Computed electron affinity and minimum direct gap of films with (11-20) faces

Below are PBEsol values of electron affinity and minimum direct gap for 12 films with (11-20) faces, obtained with Quantum ESPRESSO 7.5.

| crystal | crystal structure | film | electron affinity (eV) | minimum direct gap (eV) |
|---|---|---|---|---|
| Ga2AsN(11-20) | – | 7 Å, As at the surface | 4.369 | 0.6 |
| Cd2PCl(11-20) | R3m | 8.6 Å | 4.367 | 1.0 |
| Ga4SbAsN2(11-20) | – | 7 Å, Sb at the surface | 4.179 | 0.6 |
| Cd5Te4Se(11-20) | R3m | 9.1 Å | 3.995 | 1.3 |
| Al3Ga2As5(11-20) | R3m | 4.0 Å | 3.779 | 1.9 |
| GaInSbP(11-20) | R3m | 4.2 Å | 3.739 | 1.6 |
| Li2Ga2S3O(11-20) | – | 8 Å, O at the surface | 3.549 | 2.2 |
| LiNbO3(11-20) | R-3 | 10.4 Å | 3.368 | 3.8 |
| ZnCd4Te5(11-20) | R3m | 4.5 Å | 3.351 | 2.0 |
| Zn4CdTe5(11-20) | R3m | 4.3 Å | 3.110 | 2.3 |
| LaSeF(11-20) | P6_3/mmc | 8.4 Å | 2.996 | 2.0 |
| Li2BrF(11-20) | – | 8 Å, F at the surface | 1.496 | 4.9 |

Minimum direct gap and electron affinity tend to move in opposite directions across the table. The trend does not hold for LiNbO3(11-20) and LaSeF(11-20): with a larger minimum direct gap (3.8 eV against 2.0 eV), LiNbO3(11-20) has a larger electron affinity (3.368 eV against 2.996 eV). Among these crystals, Ga2AsN(11-20) shows the largest electron affinity and Li2BrF(11-20) the smallest, with 4.369 eV and 1.496 eV.